Band gap and electron affinity of films that contain phosphorus

The following table covers 8 films that contain phosphorus. Their band gap and electron affinity are not measured values but results of PBE calculations that I carried out with VASP 6.6.1. The geometry of each crystal comes from a prior relaxation with PBEsol.

| crystal | crystal structure | film | band gap (eV) | electron affinity (eV) |
|---|---|---|---|---|
| Ba5P4(001) | Pnma | 8.4 Å | 0.803 | 1.346 |
| BaNaP(10-10) | P-62m | 20.4 Å | 0.556 | 1.754 |
| B4PN3(010) | Cm | 6.8 Å | 2.054 | 3.527 |
| Al3AsP2(11-20) | P3m1 | 3.9 Å | 2.118 | 3.762 |
| InP(110) | zinc blende | 8.3 Å | 1.326 | 3.892 |
| AlGa2In3As3P3(010) | Cm | 18.3 Å | 0.830 | 4.002 |
| CdGeAsP(11-20) | R3m | 4.1 Å | 1.095 | 4.300 |
| Al2GaP3(11-20) | P3m1 | 9.7 Å | 0.972 | 4.610 |

Of the crystals in the table, Al3AsP2(11-20) has the largest band gap (2.118 eV) and BaNaP(10-10) the smallest (0.556 eV). Across this set, the electron affinity gives no reliable indication of the band gap.